All values in the table were calculated with PET-OMat-S using UPET 0.3.1. They cover the change in volume per atom and distance to the site's neighbours of 19 point defects in crystals that contain selenium.

```
crystal     crystal structure                      defect  change in volume (%)  mean distance to neighbours (Å)
CuBSe2                  I-42d                    12.5% Bi                   4.6                           2.3582
MgZn7Se2S6               P3m1                    16.7% Sb                   4.4                           2.6653
KNi2Se2                I4/mmm  Mg-doped, cell of 25 atoms                   2.9                           2.5446
GaCuSe2                 I-42d                      25% Pt                   1.9                           2.4801
MgCdSe2                  P3m1   I-doped, cell of 36 atoms                   1.9                           3.0164
Cd3SeS2                  P3m1  Te-doped, cell of 36 atoms                   1.2                           2.8031
GaInSe3                   R3c                      25% Ge                   0.8                           2.7216
Cd2TeSe                Pmn2_1                    12.5% Bi                   0.7                           2.8433
Mg2SeS                  P-4m2  Br-doped, cell of 32 atoms                   0.6                           2.7588
ZrCrAgSe4                P2/m  Mg-doped, cell of 28 atoms                   0.5                           2.7559
Se                     P3_121   P-doped, cell of 27 atoms                   0.4                           2.3495
Y4TeSe2                  R-3m                       25% P                  -0.4                           2.7862
Cu2ZnSnSe4              I-42m                      25% Ge                  -0.5                           2.5146
MnZnSe2                   R3m                      25% Cr                  -0.9                           2.5212
CdHgTeSe                  R3m  Au-doped, cell of 28 atoms                  -1.2                           2.6910
BeCdHgSe3                P3m1  Au-doped, cell of 24 atoms                  -1.6                           2.5891
Cd3TeSeS                 P3m1                     16.7% P                  -1.7                           2.5057
PbSe                rock salt  Ta-doped, cell of 32 atoms                  -1.9                           2.7084
Cd2SeS                  P-4m2                      25% Mn                  -4.3                           2.4815
```

CuBSe2 with 12.5% Bi marks the upper end of the change in volume per atom range with 4.6 %, and Cd2SeS with 25% Mn the lower end with -4.3 %. Sorting by distance to the site's neighbours leaves the change in volume per atom without a recognizable pattern.